## Mean nearest-neighbour distance and formation energy across crystals that contain germanium

We ran PBE+D3(BJ) calculations in GPAW 26.7.0 on 11 crystals that contain germanium, and what you see in the table are the resulting mean nearest-neighbour distance and formation energy.

```
crystal        structure  mean nearest-neighbour distance (Å)  formation energy (eV/atom)
WGe2              I4/mmm                               2.6817                     -0.0460
GeSnSe4             C2/m                               2.6217                     -0.2521
CdGeI6              P312                               2.8154                     -0.5977
GeAsSe              Pnna                               2.4152                     -0.1425
Ge5Se7S3              Cm                               2.4885                     -0.2189
Ge2Sn2SeS7          P3m1                               2.5167                     -0.4012
GePbP2              P3m1                               2.4209                      0.1303
Ge2Sn2TeSe3S4       P3m1                               2.5957                     -0.2800
GeSn2Te3SeS2        P3m1                               2.7773                     -0.1587
HfGeSn3Se5S5        P3m1                               2.6047                     -0.6028
TaInGe2Te8            Cm                               2.7552                     -0.1310
```

Among these crystals, GePbP2 has the highest formation energy, 0.1303 eV/atom, while HfGeSn3Se5S5 has the lowest, -0.6028 eV/atom. If you try to match mean nearest-neighbour distance against formation energy, nothing systematic comes out here. Compare Ge2Sn2TeSe3S4 and HfGeSn3Se5S5. Their mean nearest-neighbour distance is nearly the same, 2.5957 Å and 2.6047 Å, but their formation energy differs clearly, -0.2800 eV/atom against -0.6028 eV/atom.